For 9 crystals that contain scandium I have computed the formation energy and volume per atom with SevenNet-l3i5, using SevenNet. The results are collected in the table below. I have included the mean atomic mass for reference. It is taken from the formula, not computed.

\begin{tabular}{lrrr}
\hline
crystal & mean atomic mass (u) & formation energy (eV/atom) & volume per atom (Å³) \\
\hline
ScAl3O6 (R3) & 22.19 & -3.0997 & 9.5 \\
ScAl2InO6 (P2\_1/c) & 30.97 & -2.6037 & 11.3 \\
ScZn2Al2InO8 (Pm) & 33.75 & -2.3800 & 11.4 \\
Sc2AlP3 (P-6m2) & 34.97 & -1.0304 & 18.2 \\
YSc2N3 (Immm) & 36.81 & -1.8271 & 12.7 \\
Sc3InN4 (C2/m) & 38.21 & -1.3793 & 11.9 \\
YSc4AlIn2N8 (Pm) & 39.84 & -1.1964 & 12.0 \\
SrScSi4 (I-4m2) & 40.82 & -0.2858 & 20.4 \\
ScRu (CsCl type) & 73.01 & -0.5343 & 16.6 \\
\hline
\end{tabular}

No crystal in the table exceeds SrScSi4 in volume per atom (20.4 Å³), and none falls below ScAl3O6 (9.5 Å³). I find that volume per atom and formation energy tend to rise together: where the volume per atom is larger, the formation energy is usually higher as well. I note an exception in Sc2AlP3 and ScRu. Although Sc2AlP3 has a larger volume per atom (18.2 Å³) than ScRu (16.6 Å³), its formation energy of -1.0304 eV/atom is lower than the -0.5343 eV/atom found for ScRu. The mean volume per atom is 10.7 Å³ for the 3 crystals that contain oxygen and 15.3 Å³ for all the others.

I should add that these calculations say nothing about whether each of these crystals can actually be made. Some are known only from calculations.